### Calculated Poisson's ratio and estimated Vickers hardness of crystals that contain arsenic

Here is what I got for 17 crystals that contain arsenic. The table lists their Poisson's ratio and estimated Vickers hardness, all calculated with PET-OMAD-S in UPET.

| crystal | structure | Poisson's ratio | estimated Vickers hardness (GPa) |
|---|---|---|---|
| AlIn5As3P3 | Pm | 0.2956 | 4.4 |
| Al3GaAs2P2 | Pm | 0.2743 | 5.9 |
| AlIn4As3P2 | Cm | 0.2979 | 4.3 |
| Al3As2P | Cm | 0.2779 | 5.7 |
| AlGaIn4As6 | P3m1 | 0.2887 | 4.1 |
| Al6Sb3AsP2 | Cm | 0.2755 | 4.9 |
| In4Sb3As | P-43m | 0.2941 | 3.1 |
| Al4SbAs2P | Pmm2 | 0.2758 | 5.2 |
| In8AsP7 | Fmm2 | 0.2903 | 4.7 |
| Ga3In3SbAs2P3 | Cm | 0.2933 | 4.3 |
| Al2AsP | F-43m | 0.2813 | 5.8 |
| Ga3SbAsP | Imm2 | 0.2649 | 5.3 |
| Ga3BAs4 | P-43m | 0.2617 | 6.4 |
| AlGa2In3AsP5 | P1 | 0.2889 | 5.1 |
| Al5SbAs4 | Imm2 | 0.2689 | 5.2 |
| AlIn4Sb4As | R3m | 0.2861 | 3.5 |
| In6SbAs2P3 | P-4m2 | 0.3006 | 3.8 |

The Poisson's ratio ranges from 0.2617 for Ga3BAs4 up to 0.3006 for In6SbAs2P3. I see a tendency for a higher Poisson's ratio to come with a lower estimated Vickers hardness, with a few entries that don't follow it.

It doesn't hold for every pair. For AlIn5As3P3 I get a Poisson's ratio of 0.2956 and an estimated Vickers hardness of 4.4 GPa, for AlIn4Sb4As a Poisson's ratio of 0.2861 and an estimated Vickers hardness of 3.5 GPa, so AlIn5As3P3 has the higher Poisson's ratio but its estimated Vickers hardness is higher. The mean Poisson's ratio is 0.2928 among the 9 crystals that contain indium, against 0.2725 among those that don't.